**Results for crystals of space group I-42m: elastic constant C12, longitudinal speed of sound, Poisson's ratio and band gap**

Each of the 10 crystals of space group I-42m in the table was calculated with PBEsol in the unnamed code, and the table gives the resulting elastic constant C12, longitudinal speed of sound, Poisson's ratio and band gap.

```
crystal     C12 (GPa)  longitudinal speed of sound (km/s)  Poisson's ratio  band gap (eV)
In2HgTe4         25.9                               2.699             0.28          0.395
NaZn2AlTe4       32.1                               3.403             0.37          1.229
In4SbAsP2        44.7                               4.173             0.30          0.000
Cu2HgGeTe4       45.2                               3.488             0.33          0.000
Al2CuAgTe4       46.6                               3.889             0.33          0.587
KLi2AsO4         48.0                               5.580             0.26          4.193
AlCd2AgSe4       49.8                               3.825             0.36          0.713
Ga4SbAsP2        50.1                               5.106             0.24          0.548
Al4SbAsP2        55.4                               6.145             0.27          0.816
Zr3GeO8         185.4                               7.083             0.36          4.057
```

Of all the entries, Zr3GeO8 reaches the highest longitudinal speed of sound and In2HgTe4 the lowest, with 7.083 km/s and 2.699 km/s respectively. As a rule, though not without exceptions, the longitudinal speed of sound is higher for crystals whose elastic constant C12 is higher. A departure from this pattern is seen for AlCd2AgSe4 and In4SbAsP2. Their elastic constants C12 are 49.8 GPa and 44.7 GPa, so AlCd2AgSe4 has the higher elastic constant C12, but the longitudinal speeds of sound are 3.825 km/s and 4.173 km/s, so the longitudinal speed of sound of AlCd2AgSe4 is lower. A steady decrease in longitudinal speed of sound appears in the series Al4SbAsP2 6.145 km/s, Ga4SbAsP2 5.106 km/s, In4SbAsP2 4.173 km/s, in which only one element changes, each time to the next member of its group. The mean longitudinal speed of sound is 3.370 km/s for the 4 crystals that contain tellurium and 5.319 km/s for all other entries.